The table below lists the outward shift of the neighbours, defect formation energy and maximum shift of a host atom of 10 point defects in crystals that contain tantalum, all calculated with PET-OMAD-S in UPET.

```
crystal	crystal structure	defect	mean outward shift of neighbours (Å)	defect formation energy (eV)	max. shift of a host atom (Å)
TaNbC2	P-6m2	Ta vacancy, cell of 35 atoms	0.15	4.88	0.316
TiTa3Nb2N6	Amm2	Ta vacancy (site 3 of 3), cell of 23 atoms	0.07	1.78	0.088
Ta2NbC3	P-6m2	Ta vacancy (site 1 of 3), cell of 35 atoms	0.07	5.35	0.095
Ta2C	CdI2 type	Ta vacancy, cell of 26 atoms	0.05	4.66	0.051
HfTa2C3	I4/mmm	Hf-on-Ta antisite, cell of 30 atoms	0.03	-0.87	0.037
TaNbMo2C2	P3m1	Mo vacancy (site 2 of 2), cell of 23 atoms	0.01	3.96	0.060
Ta6C2N	P312	C vacancy (site 2 of 2), cell of 26 atoms	0.00	2.56	0.041
TaNb3P4	Cm	Ta-on-Nb antisite (site 2 of 3), cell of 24 atoms	0.00	0.13	0.005
Ta3Nb5N8	Pm	N vacancy (site 3 of 4), cell of 31 atoms	-0.02	2.31	0.040
TaNb2C3	I4/mmm	C-on-Nb antisite, cell of 30 atoms	-0.03	8.02	0.103
```

The maximum shift of a host atom ranges from 0.005 Å for the Ta-on-Nb antisite in TaNb3P4 to 0.316 Å for the Ta vacancy in TaNbC2. Compare the maximum shift of a host atom with the defect formation energy: where one is larger, the other is usually higher too. The tendency does not hold for the Ta vacancy in TiTa3Nb2N6 and the Ta vacancy in Ta2C. The maximum shift of a host atom of the Ta vacancy in TiTa3Nb2N6 is larger, 0.088 Å against 0.051 Å, but its defect formation energy, 1.78 eV, is lower than that of the Ta vacancy in Ta2C, 4.66 eV.

We treat the defects as neutral, and the defect energies are given for exchange of atoms with the pure elements.